We calculated lattice parameter a, reflectance at 589 nm and density for 10 crystals with the cubic perovskite structure. The method was r2SCAN. The program was VASP 6.6.1. The results are listed below.

```
crystal,a (Å),reflectance at 589 nm (%),density (g/cm³)
RbCdF3,4.43,4.1,4.875
LaAlO3,3.78,13.0,6.562
LaGaO3,3.88,14.2,7.282
GdGaO3,3.82,14.8,8.204
LaYO3,4.29,16.8,5.786
SnPbO3,4.07,17.6,9.235
HfPbO3,4.11,19.2,10.373
HfGeO3,4.06,26.7,7.395
NbPbO3,4.06,33.5,8.649
MoPbO3,4.00,51.8,9.120
```

A higher density tends to go with a higher reflectance at 589 nm. LaGaO3 and LaYO3 are one exception to this. The density of LaGaO3 is higher (7.282 g/cm³ against 5.786 g/cm³). Its reflectance at 589 nm is lower (14.2 % against 16.8 %). The reflectance at 589 nm ranges from 4.1 % for RbCdF3 to 51.8 % for MoPbO3.